Table of density and mean nearest-neighbour distance across crystals of space group P6_3mc

The following table gives calculated density and mean nearest-neighbour distance for 16 crystals of space group P6_3mc. The calculations used SevenNet-0+D3(BJ) and were carried out in SevenNet. Unlike the other columns, the mean atomic mass needs no calculation, since the formula alone determines it.

\begin{tabular}{lrrr}
\hline
crystal & mean atomic mass (u) & density (g/cm³) & mean nearest-neighbour distance (Å) \\
\hline
HfGeO4 & 52.5 & 3.422 & 1.776 \\
ZnSe & 72.2 & 5.268 & 2.453 \\
HgS & 116.3 & 7.416 & 2.566 \\
TiGeO4 & 30.7 & 2.226 & 1.754 \\
SiC & 20.0 & 3.241 & 1.881 \\
SnC & 65.4 & 6.723 & 2.188 \\
GaSe & 74.3 & 4.979 & 2.459 \\
WSeS & 98.3 & 8.808 & 2.454 \\
GaS & 50.9 & 3.926 & 2.339 \\
SnSiO4 & 35.1 & 2.570 & 1.667 \\
MgS & 28.2 & 2.106 & 2.434 \\
GaInTe2 & 109.9 & 5.568 & 2.698 \\
CdS & 72.2 & 4.743 & 2.542 \\
GaInS2 & 62.2 & 4.308 & 2.440 \\
BiTeCl & 124.0 & 6.338 & 2.997 \\
MgZn2O3 & 33.8 & 4.654 & 1.984 \\
\hline
\end{tabular}

The table shows a positive tendency between mean nearest-neighbour distance and mean atomic mass. A larger mean nearest-neighbour distance mostly comes with a higher mean atomic mass. A counterexample: MgS (mean nearest-neighbour distance 2.434 Å, mean atomic mass 28.2 u) and HfGeO4 (mean nearest-neighbour distance 1.776 Å, mean atomic mass 52.5 u). The mean nearest-neighbour distance of MgS is larger, yet its mean atomic mass is lower. A second exception is SiC, which has a larger mean nearest-neighbour distance than SnSiO4 (1.881 Å against 1.667 Å), yet its mean atomic mass is lower than that of SnSiO4 (20.0 u against 35.1 u).